## Calculated defect formation energy, maximum shift of a host atom and maximum gap near the Fermi level of point defects in crystals that contain hafnium

The table below lists the defect formation energy, maximum shift of a host atom and maximum gap near the Fermi level of 11 point defects in crystals that contain hafnium, all calculated with PBE+D3(BJ) in the unnamed code.

```
crystal     crystal structure                                                                        defect  defect formation energy (eV)  max. shift of a host atom (Å)  max. gap near the Fermi level (eV)
HfNCl                    R-3m        Hf vacancy, +1.6% biaxial strain in the (0001) plane, cell of 23 atoms                        11.945                            0.2                                2.15
ZrHfBr8                    P2                                    Br vacancy (site 4 of 4), cell of 29 atoms                         3.582                            0.4                                2.18
Hf3Se5S                    Cm                                    Se vacancy (site 2 of 5), cell of 26 atoms                         3.509                            0.3                                0.81
HfSn2Se2S4               P3m1                    Se-on-Sn antisite (next to 3 S and 3 Se), cell of 36 atoms                         1.744                            0.0                                0.63
Hf2SeS3                  P3m1                                              S interstitial, cell of 25 atoms                         1.217                            1.0                                0.57
ZrHf2S6                  C2/m                                              H interstitial, cell of 28 atoms                         0.672                            0.1                                0.82
HfSeS                    P3m1  Se-on-S antisite, +1.5% biaxial strain in the (0001) plane, cell of 27 atoms                         0.542                            0.0                                0.59
ZrHf3Se3S5                 Cm                    Zr-on-Hf antisite (next to 5 S and 1 Se), cell of 24 atoms                         0.024                            0.0                                0.38
HfSn2SeS5                P3m1                                            S-on-Se antisite, cell of 36 atoms                        -0.364                            0.0                                0.81
Hf2Se3S                  P3m1                              S-on-Se antisite (site 3 of 3), cell of 24 atoms                        -0.553                            0.0                                0.39
HfS2                CdI2 type                                             Hf interstitial, cell of 28 atoms                        -1.399                            0.2                                0.49
```

- As a rule, though not without exceptions, the crystals whose maximum gap near the Fermi level is larger are also those whose defect formation energy is higher.
- A case that does not fit is that of the S-on-Se antisite in HfSn2SeS5 and the S interstitial in Hf2SeS3. The maximum gap near the Fermi level is 0.81 eV for the S-on-Se antisite in HfSn2SeS5 and 0.57 eV for the S interstitial in Hf2SeS3, and the defect formation energy is -0.364 eV and 1.217 eV, so the crystal with the larger maximum gap near the Fermi level here has the lower defect formation energy.
- The same kind of departure appears when the H interstitial in ZrHf2S6 is compared with the Se-on-Sn antisite in HfSn2Se2S4. At 0.82 eV, the maximum gap near the Fermi level of the H interstitial in ZrHf2S6 is larger than that of the Se-on-Sn antisite in HfSn2Se2S4, which is 0.63 eV, but the defect formation energy of the H interstitial in ZrHf2S6, at 0.672 eV, is lower than the value of 1.744 eV for the Se-on-Sn antisite in HfSn2Se2S4.
- Of all the entries, the Zr-on-Hf antisite in ZrHf3Se3S5 shows the smallest maximum gap near the Fermi level and the Br vacancy in ZrHfBr8 the largest, with values of 0.38 eV and 2.18 eV respectively.

Each defect is taken to be neutral, and its energy is computed for atoms exchanged with the pure elements.